Below are the band gap and ionisation energy of 7 sheets that contain chlorine. All values come from LDA calculations run in Quantum ESPRESSO 7.5. The crystal structures were relaxed with r2SCAN+D3(BJ) before these calculations.

```
crystal          form  band gap (eV)  ionisation energy (eV)
ZrNCl        2 layers            1.8                    6.82
BiClO    single layer            2.7                    7.67
CdCl2        5 layers            3.3                    8.07
ScCl3        3 layers            3.6                    8.25
MgCl2        3 layers            4.2                    7.73
YCl3     single layer            4.8                    8.52
AlCl3    single layer            5.4                    8.07
```

There is a positive tendency: where the ionisation energy is higher, the band gap is usually larger. One exception is CdCl2 compared with MgCl2. Its ionisation energy of 8.07 eV exceeds the 7.73 eV of MgCl2, while its band gap of 3.3 eV is smaller than the 4.2 eV of MgCl2. Despite a similar ionisation energy of 7.67 eV for BiClO and 7.73 eV for MgCl2, the two differ in band gap: 2.7 eV against 4.2 eV.